Below are 10 crystals of four elements with their density, effective electron mass, volume per atom and minimum direct gap. The values come from calculations with RPBE, run in SIESTA.

| crystal | structure | density (g/cm³) | electron mass (mₑ) | volume per atom (Å³) | minimum direct gap (eV) |
|---|---|---|---|---|---|
| Cs2LaTlCl6 | Fm-3m | 3.28 | 4.956 | 41.611 | 4.00 |
| LiPdClO6 | P312 | 3.95 | 1.589 | 11.437 | 1.24 |
| Si2GeSnO8 | Pmmm | 5.19 | 0.257 | 10.019 | 1.20 |
| BaSrTi2O6 | P4/mmm | 5.36 | 0.606 | 12.906 | 1.80 |
| YAlGaN3 | Imm2 | 5.50 | 0.165 | 11.456 | 1.24 |
| BaSrZr2O6 | Amm2 | 5.51 | 0.536 | 15.159 | 3.49 |
| HfSi2GeO8 | Immm | 6.05 | 0.318 | 9.949 | 1.74 |
| Lu2HfSiO7 | Cm | 6.84 | 0.456 | 14.756 | 4.68 |
| KLaHf2O6 | Amm2 | 7.23 | 0.863 | 14.494 | 3.76 |
| BaSrHf2O6 | P4/mmm | 7.57 | 0.490 | 14.880 | 3.67 |

Most pairs of crystals follow one pattern. The one with the larger minimum direct gap also has the larger volume per atom. An exception is Lu2HfSiO7. It has a larger minimum direct gap than BaSrZr2O6 (4.68 eV and 3.49 eV), yet a smaller volume per atom (14.756 Å³ and 15.159 Å³). Of these crystals, 4 contain hafnium. Their mean minimum direct gap is 3.46 eV, against 2.16 eV for the others.